# Density and volume per atom of crystals of space group P-43m

Here you find 12 crystals of space group P-43m with their density and volume per atom, all calculated with PET-OMAD-S+D3(BJ) using UPET.

```json
[
  {"crystal": "Cd4Te3S", "density (g/cm³)": 5.875, "volume per atom (Å³)": 30.544},
  {"crystal": "GaIn3As4", "density (g/cm³)": 5.704, "volume per atom (Å³)": 25.977},
  {"crystal": "Cd4Se3S", "density (g/cm³)": 5.648, "volume per atom (Å³)": 26.410},
  {"crystal": "Ga3InAs4", "density (g/cm³)": 5.555, "volume per atom (Å³)": 23.303},
  {"crystal": "Cu4SO", "density (g/cm³)": 5.535, "volume per atom (Å³)": 15.111},
  {"crystal": "SnC7", "density (g/cm³)": 5.358, "volume per atom (Å³)": 7.856},
  {"crystal": "Be4Te3Se", "density (g/cm³)": 5.161, "volume per atom (Å³)": 20.021},
  {"crystal": "Cu4BrCl3", "density (g/cm³)": 4.914, "volume per atom (Å³)": 18.604},
  {"crystal": "ZnCd3S4", "density (g/cm³)": 4.880, "volume per atom (Å³)": 22.581},
  {"crystal": "AlB3As4", "density (g/cm³)": 4.807, "volume per atom (Å³)": 15.506},
  {"crystal": "GeC7", "density (g/cm³)": 4.654, "volume per atom (Å³)": 6.990},
  {"crystal": "SiC7", "density (g/cm³)": 3.463, "volume per atom (Å³)": 6.723}
]
```

On the whole, volume per atom rises with density in this table, though not in every case. Among the exceptions I count Cu4SO and ZnCd3S4. Here the crystal with the higher density, Cu4SO (5.535 g/cm³ against 4.880 g/cm³), has the smaller volume per atom (15.111 Å³ against 22.581 Å³). We can write the density as mean atomic mass over volume per atom. Taking u and Å³ as units, the factor 1.6605 turns this into g/cm³. Averaged over the 3 crystals that contain carbon, the density is 4.492 g/cm³, against 5.342 g/cm³ for the rest. The highest density in the table belongs to Cd4Te3S (5.875 g/cm³), the lowest to SiC7 (3.463 g/cm³). Moving one element down its group gives SiC7 3.463 g/cm³, GeC7 4.654 g/cm³, SnC7 5.358 g/cm³. The density increases throughout.